The table lists shear modulus and volume per atom for 10 crystals of 5 elements, all calculated with PET-MAD-S 1.6 in UPET.

```json
[
  {"crystal": "TaNbW2Si6Ge2", "structure": "Pc", "shear modulus (GPa)": 147.1, "volume per atom (Å³)": 14.3},
  {"crystal": "Zn4Si2GeSnN8", "structure": "P1", "shear modulus (GPa)": 100.8, "volume per atom (Å³)": 11.3},
  {"crystal": "Mg4Si2GeSnN8", "structure": "P1", "shear modulus (GPa)": 91.8, "volume per atom (Å³)": 11.7},
  {"crystal": "Sc4AlGa2BN8", "structure": "P1", "shear modulus (GPa)": 90.5, "volume per atom (Å³)": 10.8},
  {"crystal": "TaSi2Ge2PbC2", "structure": "P2", "shear modulus (GPa)": 38.5, "volume per atom (Å³)": 18.1},
  {"crystal": "NaScAg2AsP", "structure": "P321", "shear modulus (GPa)": 34.6, "volume per atom (Å³)": 19.0},
  {"crystal": "AlGaInBSb4", "structure": "Cm", "shear modulus (GPa)": 31.1, "volume per atom (Å³)": 27.5},
  {"crystal": "Zn6Be4Te6Se3S", "structure": "Pm", "shear modulus (GPa)": 27.2, "volume per atom (Å³)": 23.6},
  {"crystal": "ZnCdHg2SeS3", "structure": "Pmm2", "shear modulus (GPa)": 17.4, "volume per atom (Å³)": 24.9},
  {"crystal": "Mg2Zn3Cd2HgTe8", "structure": "Cm", "shear modulus (GPa)": 16.3, "volume per atom (Å³)": 32.2}
]
```

With 147.1 GPa, TaNbW2Si6Ge2 has the highest shear modulus in the table, while Mg2Zn3Cd2HgTe8 has the lowest, 16.3 GPa. On the whole, the crystals with a larger volume per atom are those with a lower shear modulus, with some exceptions.

Against the trend, the shear modulus of TaNbW2Si6Ge2 (147.1 GPa) is higher than that of Sc4AlGa2BN8 (90.5 GPa), even though the volume per atom of TaNbW2Si6Ge2 is larger, 14.3 Å³ against 10.8 Å³. The 4 crystals that contain germanium have a mean shear modulus of 94.5 GPa, the others one of 36.2 GPa.